## Calculated density and mean nearest-neighbour distance of crystals of space group C2/m that contain platinum

The entries in the table are the density and mean nearest-neighbour distance of 12 crystals of space group C2/m that contain platinum, computed with MEAM in LAMMPS 22 Jul 2025. The mean atomic mass is simply obtained from the formula, whereas the other values come from the calculations.

```
crystal  mean atomic mass (u)  density (g/cm³)  mean nearest-neighbour distance (Å)
Ni6Pt                    78.2             11.2                                 2.49
Ni5Pt                    81.4             11.5                                 2.50
Cu6Pt                    82.3             11.1                                 2.55
Cu5Pt                    85.5             11.4                                 2.56
Ni3Pt                    92.8             12.9                                 2.51
Cu3Pt                    96.4             12.5                                 2.57
Cu2Pt                   107.4             13.7                                 2.58
Ni3Pt2                  113.2             14.9                                 2.57
Ni4Pt3                  117.1             15.2                                 2.55
NiPt                    126.9             16.2                                 2.58
CoPt                    127.0             15.6                                 2.62
CuPt                    129.3             15.8                                 2.63
```

There is a general tendency in the table for the mean nearest-neighbour distance to be larger when the mean atomic mass is higher. Ni4Pt3 and Cu3Pt go against this trend. Ni4Pt3 has the higher mean atomic mass of the two (117.1 u against 96.4 u), yet its mean nearest-neighbour distance, 2.55 Å, is smaller than that of Cu3Pt, 2.57 Å. Of the crystals listed, CuPt has the largest mean nearest-neighbour distance, 2.63 Å, and Ni6Pt the smallest, 2.49 Å.